We calculated the density of states near the Fermi level and work function of 7 films with (010) faces with PW91 in SIESTA. The table collects the results. The structures had been relaxed with PBEsol before these calculations.

```
crystal       crystal structure    film  DOS within 0.2 eV of the Fermi level (states/eV per atom)  work function (eV)
TiIrO4(010)              P2_1/c   9.2 Å                                                       0.46                6.54
NiPtGe2(010)             Pmc2_1  11.9 Å                                                       0.50                4.54
VNi2(010)                  Immm   7.0 Å                                                       1.24                4.20
AgAu3(010)                 C2/m   8.6 Å                                                       0.25                4.56
YZrPt2(010)                Amm2   7.0 Å                                                       0.51                3.02
ZrWSi(010)                 Ima2   6.2 Å                                                       1.12                3.02
CoCuAg2(010)               C2/m   5.4 Å                                                       0.93                4.06
```

A larger work function mostly goes with a lower density of states near the Fermi level. VNi2(010) runs against this tendency: its work function is larger than that of YZrPt2(010) (4.20 eV vs. 3.02 eV), but its density of states near the Fermi level is higher (1.24 states/eV per atom vs. 0.51 states/eV per atom).